Table of mean nearest-neighbour distance and lattice parameter c for crystals of space group P4/mbm that contain gallium

This table collects calculated mean nearest-neighbour distance and lattice parameter c for 8 crystals of space group P4/mbm that contain gallium. All values come from PBEsol calculations carried out in GPAW 26.7.0.

\begin{tabular}{lrr}
\hline
crystal & mean nearest-neighbour distance (Å) & c (Å) \\
\hline
Li2Ga5 & 2.7101 & 2.803 \\
Zr3Ga2 & 2.6969 & 3.648 \\
Ga5W2 & 2.6827 & 2.702 \\
Hf3Ga2 & 2.6806 & 3.566 \\
V2Ga5 & 2.6410 & 2.659 \\
Mn2Ga5 & 2.5909 & 2.656 \\
Nb3Ga2 & 2.5661 & 3.478 \\
Ta3Ga2 & 2.5596 & 3.480 \\
\hline
\end{tabular}

- In this table the largest lattice parameter c belongs to Zr3Ga2 (3.648 Å) and the smallest to Mn2Ga5 (2.656 Å).
- No consistent connection between the mean nearest-neighbour distance and the lattice parameter c can be seen among these crystals.
- The mean nearest-neighbour distances of Ga5W2 and Hf3Ga2, 2.6827 Å and 2.6806 Å, are nearly equal, whereas their lattice parameters c, 2.702 Å and 3.566 Å, are distinctly apart.